### Tabulated minimum direct gaps of crystals that contain zirconium

The following table contains calculated values of the minimum direct gaps for 18 crystals that contain zirconium. The calculations were performed in GPAW with r2SCAN. The mean atomic mass is included for reference. It is determined by the formula, not by the calculations.

| crystal | minimum direct gap (eV) | mean atomic mass (u) |
|---|---|---|
| Zr3Si5C8 (P-4) | 0.671 | 31.9 |
| ZrSiN2O (Cc) | 3.803 | 32.7 |
| MgZrO3 (Cm) | 3.568 | 32.7 |
| K2ZrO3 (Pnma) | 4.372 | 36.2 |
| ZrGe3O8 (P-4m2) | 2.070 | 36.4 |
| MgZrCdGeO6 (R3) | 3.760 | 39.7 |
| Sr2ZrTiO6 (Pmm2) | 3.294 | 41.0 |
| ZrO2 (Pnma) | 4.870 | 41.1 |
| ZrO2 (Pbcn) | 4.859 | 41.1 |
| ZrTiS4 (C2/m) | 1.130 | 44.6 |
| CaZrIn2O6 (R32) | 3.537 | 45.7 |
| Zr2SN2 (P-3m1) | 1.945 | 48.5 |
| ZrHfGe2O6 (Pmm2) | 2.155 | 51.1 |
| Ba4Zr3TiO12 (P4/mmm) | 2.442 | 53.1 |
| ZrHf2GeO8 (P2) | 4.399 | 54.1 |
| Ba3ZrSn2O9 (Cmmm) | 3.201 | 59.0 |
| ZrSnPb2O6 (Fm-3m) | 3.004 | 72.0 |
| Zr3HfSe8 (C222) | 0.266 | 90.3 |

Of the crystals in the table, ZrO2 (Pnma) has the largest minimum direct gap, at 4.870 eV, and Zr3HfSe8 has the smallest, at 0.266 eV. The values of minimum direct gap do not follow those of mean atomic mass in any recognizable pattern here.